## Results for crystals of two elements: basal-plane Drude plasma energy, formation energy and density of states near the Fermi level

I've put the basal-plane Drude plasma energy, formation energy and density of states near the Fermi level of 7 crystals of two elements into the table below. The figures come from PBEsol calculations run in ABINIT 10.8.3. The mean atomic mass isn't a calculated result, of course: it follows directly from the formula.

| crystal | basal-plane Drude plasma energy (eV) | mean atomic mass (u) | formation energy (eV/atom) | DOS within 0.2 eV of the Fermi level (states/eV per atom) |
|---|---|---|---|---|
| NbN (WC type) | 1.749 | 53.5 | -1.3714 | 0.12 |
| ScB2 (P6/mmm) | 5.798 | 22.2 | -0.8994 | 0.31 |
| NbB2 (P6/mmm) | 8.431 | 38.2 | -0.7914 | 0.33 |
| ZrH2 (I4/mmm) | 3.685 | 31.1 | -0.6730 | 0.19 |
| HfH2 (I4/mmm) | 4.027 | 60.2 | -0.5829 | 0.17 |
| WN (WC type) | 8.296 | 98.9 | -0.3114 | 0.49 |
| MgB2 (P6/mmm) | 7.241 | 15.3 | -0.1334 | 0.23 |

Of all the crystals here, NbB2 has the highest basal-plane Drude plasma energy (8.431 eV) and NbN the lowest (1.749 eV). The table suggests that the basal-plane Drude plasma energy tends to be higher in crystals whose density of states near the Fermi level is higher, at least as a rule. ScB2 goes against this: its density of states near the Fermi level is higher than that of MgB2 (0.31 states/eV per atom against 0.23 states/eV per atom), yet its basal-plane Drude plasma energy is lower (5.798 eV against 7.241 eV). Averaged over the 3 crystals that contain boron, the basal-plane Drude plasma energy is 7.157 eV. For the others it is 4.439 eV.